**Calculated surface energy and minimum direct gap of films that contain tin**

For 8 films that contain tin, the surface energy and minimum direct gap were calculated with LDA in VASP 6.6.1 and are given in the table.

\begin{tabular}{lrrrr}
\hline
crystal & crystal structure & film & surface energy (J/m²) & minimum direct gap (eV) \\
\hline
CdSnO3(0001) & R-3 & 4.9 Å & 0.744 & 2.05 \\
MgSn2Br6(10-10) & P-31m & 12.2 Å & 0.244 & 2.00 \\
HfSnO4(100) & Cmmm & 6.7 Å & 1.092 & 1.87 \\
SnO2(100) & I4\_1/amd & 8.0 Å & 1.212 & 1.61 \\
ZnSnP2(110) & I-42d & 3.9 Å & 0.765 & 1.43 \\
ZrSnS4(110) & Imma & 5.1 Å & 0.505 & 0.94 \\
SiGeSnN4(010) & P2\_1/m & 6.2 Å & 2.099 & 0.69 \\
GeSnTe2(010) & Cm & 6.4 Å & 0.507 & 0.45 \\
\hline
\end{tabular}

The largest minimum direct gap in the table belongs to CdSnO3(0001), at 2.05 eV, and the smallest to GeSnTe2(010), at 0.45 eV. No clear trend links the minimum direct gap to the surface energy here.